**Calculated values: work function and surface energy of films with (101) faces that contain indium**

We calculated the work function and surface energy of 6 films with (101) faces that contain indium with PBEsol in VASP 6.6.1. The table collects the results.

```
crystal     crystal structure    film  work function (eV)  surface energy (J/m²)
ZnIn2(101)             I4/mcm   8.4 Å                 4.1                   0.58
InBi(101)              P4/nmm   6.9 Å                 4.0                   0.33
In2Ag(101)             I4/mcm   4.3 Å                 4.2                   0.71
In2Ni(101)             I4/mcm  10.3 Å                 4.3                   0.87
In(101)                I4/mmm  16.2 Å                 3.9                   0.40
InTe(101)              I4/mcm  10.8 Å                 4.3                   0.42
```

Where the work function is larger, the surface energy is mostly higher as well. Against this tendency, InTe(101) has a larger work function than In2Ag(101) (4.3 eV and 4.2 eV) and still a lower surface energy (0.42 J/m² and 0.71 J/m²).